Crystals that contain indium: density and volume per atom

This report covers 10 crystals that contain indium. Their density and volume per atom were obtained from BLYP+D3(BJ) calculations carried out with VASP 6.6.1. The mean atomic mass is not a calculated property here. It is taken straight from the composition given by the formula.

| crystal | mean atomic mass (u) | density (g/cm³) | volume per atom (Å³) |
|---|---|---|---|
| In2Au (antifluorite) | 142.20 | 9.60 | 24.6 |
| LaIn (CsCl type) | 126.86 | 7.07 | 29.8 |
| InTe (rock salt) | 121.21 | 6.64 | 30.3 |
| InPd (CsCl type) | 110.62 | 10.51 | 17.5 |
| LiInPt (P-6m2) | 105.61 | 11.24 | 15.6 |
| InAs (rock salt) | 94.87 | 6.77 | 23.3 |
| InAs (zinc blende) | 94.87 | 5.48 | 28.8 |
| InP (zinc blende) | 72.90 | 4.69 | 25.8 |
| LiIn (Fd-3m) | 60.88 | 5.46 | 18.5 |
| Na3In (Fm-3m) | 45.95 | 2.99 | 25.5 |

The mean atomic mass and the density broadly move together here. Where the mean atomic mass is higher, the density is mostly higher too. Compare LaIn with LiInPt. Although LaIn has a higher mean atomic mass (126.86 u versus 105.61 u), its density is lower (7.07 g/cm³ versus 11.24 g/cm³). The lower density of LaIn comes from the space its atoms fill. At 29.8 Å³ per atom, against 15.6 Å³ for LiInPt, this more than offsets their greater mass. The density spans the range from 2.99 g/cm³ for Na3In to 11.24 g/cm³ for LiInPt.